# Point defects in crystals that contain silver, computed density of states near the Fermi level and distance to the site's neighbours

For 14 point defects in crystals that contain silver, density of states near the Fermi level and distance to the site's neighbours were computed. The method was PBEsol, and the program was VASP 6.6.1. The table shows the results.

\begin{tabular}{lrrrr}
\hline
crystal & crystal structure & defect & DOS within 0.4 eV of the Fermi level (states/eV per atom) & mean distance to neighbours (Å) \\
\hline
AlAgSb4O12 & P2/m & 12.5\% Sn & 0.13 & 2.072 \\
Ni7Ag & Fm-3m & 14.3\% Co & 1.47 & 2.509 \\
AgAu & WC type & 5.56\% Cd & 0.31 & 2.884 \\
Mg2Ag2CO & R3m & N-doped, −0.8\% biaxial strain in the (0001) plane, cell of 24 atoms & 0.27 & 2.469 \\
AgW4 & I4/mmm & In-doped, cell of 25 atoms & 0.76 & 2.986 \\
CdAg & CsCl type & 12.5\% Li & 0.25 & 2.844 \\
Lu2AgIrBi2 & R3m & Pt-doped, cell of 24 atoms & 0.18 & 2.858 \\
Al2CuAg & P-6m2 & 25\% In & 0.36 & 2.907 \\
Al5CuAg4 & P-6m2 & 8.33\% Cd & 0.28 & 2.884 \\
AgPt & R-3m & 12.5\% Li & 0.44 & 2.775 \\
Ag2O & CdI2 type & Pb-doped, cell of 27 atoms & 0.48 & 2.166 \\
InAg3Au & R3m & 25\% Hg, +1.5\% biaxial strain in the (0001) plane & 0.31 & 2.959 \\
Al2CoAg & P4/mmm & 25\% Ni, −3\% biaxial strain in the (001) plane & 0.42 & 2.445 \\
Ag3Sn & Pmmn & 12.5\% Sb & 0.27 & 2.977 \\
\hline
\end{tabular}

No clear link between the density of states near the Fermi level and the distance to the site's neighbours appears here. Ni7Ag with 14.3% Co has the highest density of states near the Fermi level in the table, 1.47 states/eV per atom. The lowest density of states near the Fermi level belongs to AlAgSb4O12 with 12.5% Sn, with 0.13 states/eV per atom.